# Calculated ionisation energy and minimum direct gap of films that contain silicon

For 6 films that contain silicon, the ionisation energy and minimum direct gap were calculated with PBEsol+D3(BJ), using SIESTA, and are collected in the table below. The geometry of each crystal was taken from a previous relaxation with PBEsol.

```
crystal        crystal structure    film  ionisation energy (eV)  minimum direct gap (eV)
Si3N4(0001)               P6_3/m   5.8 Å                     6.1                     2.28
SiO2(110)                 C222_1  13.1 Å                     6.9                     2.05
ZnSiCS(11-20)                R3m   6.6 Å                     4.9                     1.34
Sr2Si(110)                  Pnma   4.3 Å                     1.2                     0.45
SiGeO4(110)               I4_1md   8.6 Å                     8.3                     2.87
Si2N2O(010)               Cmc2_1  11.0 Å                     6.6                     3.20
```

As a tendency, a higher ionisation energy goes with a larger minimum direct gap. A few crystals may depart from it. Not every pair follows the tendency. SiO2(110) has the higher ionisation energy (6.9 eV, compared with 6.1 eV for Si3N4(0001)), yet its minimum direct gap is smaller (2.05 eV, compared with 2.28 eV). Among the crystals, 3 contain oxygen. Their mean minimum direct gap is 2.71 eV, while the other crystals have a mean of 1.36 eV.